Computed density of states near the Fermi level and Fermi velocity across crystals of space group Imm2 that contain niobium

The table lists the density of states near the Fermi level and Fermi velocity of 7 crystals of space group Imm2 that contain niobium, calculated with PBE in Quantum ESPRESSO 7.5. Unlike the other columns, the mean atomic mass follows directly from the formula.

\begin{tabular}{lrrr}
\hline
crystal & mean atomic mass (u) & DOS within 0.2 eV of the Fermi level (states/eV per atom) & mean Fermi velocity (×10⁵ m/s) \\
\hline
TaNbP2 & 84.0 & 0.18 & 3.6 \\
Nb2TeC & 81.4 & 0.35 & 3.1 \\
NbW2Mo & 139.1 & 0.43 & 7.5 \\
TaNbC2 & 74.5 & 0.84 & 3.1 \\
TiNbMo2 & 83.2 & 0.88 & 4.1 \\
TiNbP2 & 50.7 & 0.96 & 2.0 \\
Ti3Nb & 59.1 & 1.30 & 2.6 \\
\hline
\end{tabular}

In most pairs, the crystal with the higher mean atomic mass also has the higher Fermi velocity. Compare TaNbP2 with TiNbMo2: the mean atomic mass is 84.0 u against 83.2 u, while the Fermi velocity is 3.6 ×10⁵ m/s against 4.1 ×10⁵ m/s, so TaNbP2 has the lower Fermi velocity despite the higher mean atomic mass. The Fermi velocity ranges from 2.0 ×10⁵ m/s for TiNbP2 to 7.5 ×10⁵ m/s for NbW2Mo.